## Computed volume per atom and density across crystals that contain selenium

The table lists the volume per atom and density of 14 crystals that contain selenium, calculated with PET-MAD-S 1.6+D3(BJ) in UPET.

\begin{tabular}{lrr}
\hline
crystal & volume per atom (Å³) & density (g/cm³) \\
\hline
HfPtSe2S2 (Cm) & 21.993 & 7.5 \\
Hf2Se3S (P-3m1) & 24.399 & 7.1 \\
ZrPtSe4 (P2/c) & 23.524 & 7.1 \\
InBiSe3 (R3m) & 26.732 & 7.0 \\
Zn2HgTe2Se (Imm2) & 28.211 & 6.5 \\
ZrHf3Se3S5 (Pm) & 23.537 & 6.0 \\
SnSe2 (P6\_3mc) & 26.133 & 5.9 \\
CdCu2SiSe4 (I-42m) & 22.008 & 5.5 \\
GaIn7TeSe7 (P3m1) & 29.338 & 5.5 \\
GaInSe2 (P-3m1) & 26.867 & 5.3 \\
BaLiAgGeSe4 (I-4) & 25.682 & 5.2 \\
Cd4SeS3 (P-43m) & 25.787 & 5.0 \\
Zn6SeS5 (P3m1) & 19.771 & 4.4 \\
Mg3CdSeS3 (P3m1) & 23.815 & 3.1 \\
\hline
\end{tabular}

Of all entries, HfPtSe2S2 has the highest density, 7.5 g/cm³, and Mg3CdSeS3 the lowest, 3.1 g/cm³. The data give no sign of a clear connection between density and volume per atom. Density follows from two quantities: the mean atomic mass and the volume per atom. Dividing the first, in u, by the second, in Å³, and multiplying by 1.6605 yields g/cm³. For the 3 crystals that contain cadmium, the mean density comes to 4.5 g/cm³. The remaining crystals average 6.1 g/cm³.